What follows is a table of minimum direct gap and electron affinity for 7 films that contain phosphorus, all of it calculated with PBE+D3(BJ) in VASP 6.6.1. The structures themselves come from an earlier relaxation with r2SCAN.

```
crystal           crystal structure    film  minimum direct gap (eV)  electron affinity (eV)
Al5SbAs3P(11-20)                R3m   6.1 Å                    0.179                     5.0
Al5AsP4(100)                   Imm2   5.8 Å                    0.569                     5.1
Cd2PI(11-20)                   P3m1   8.7 Å                    1.355                     3.9
CuPN2(110)                    I-42d   4.6 Å                    1.419                     4.1
AlP(110)                zinc blende  13.5 Å                    1.432                     4.6
In5Sb2P3(11-20)                 R3m   4.3 Å                    1.649                     3.6
AlInSbP(11-20)                  R3m   4.3 Å                    1.801                     3.6
```

Of all the crystals in the table, AlInSbP(11-20) has the largest minimum direct gap, 1.801 eV. The smallest minimum direct gap, 0.179 eV, belongs to Al5SbAs3P(11-20). Crystals with a larger minimum direct gap mostly turn out to have a smaller electron affinity. The tendency does not hold for AlP(110) compared with Cd2PI(11-20). Although the minimum direct gap of AlP(110) is larger (1.432 eV against 1.355 eV), its electron affinity, 4.6 eV, is larger than the 3.9 eV of Cd2PI(11-20).